### Table of minimum direct gap and effective electron mass, crystals that contain lithium

The table lists minimum direct gap and effective electron mass for 8 crystals that contain lithium, calculated with TASK in GPAW. All structures were relaxed with r2SCAN before these calculations.

```
crystal,structure,minimum direct gap (eV),electron mass (mₑ)
LiCl,rock salt,9.7,0.5
LiCNO,R3m,7.5,2.1
Li2Te,antifluorite,5.4,0.3
LiMg2InS4,I-42m,4.4,0.5
LiScAg2Cl6,Fm-3m,3.8,0.5
LiMgSb,P6_3mc,3.2,0.4
LiAlSe2,R3m,2.5,0.3
LiCdSb,P6_3mc,1.0,0.1
```

At the top of the effective electron mass range is LiCNO with 2.1 mₑ. At the bottom is LiCdSb with 0.1 mₑ. Crystals with a larger minimum direct gap mostly have a larger effective electron mass as well. An exception: Li2Te has a larger minimum direct gap than LiScAg2Cl6 (5.4 eV, 3.8 eV), while its effective electron mass of 0.3 mₑ is smaller than the 0.5 mₑ of LiScAg2Cl6.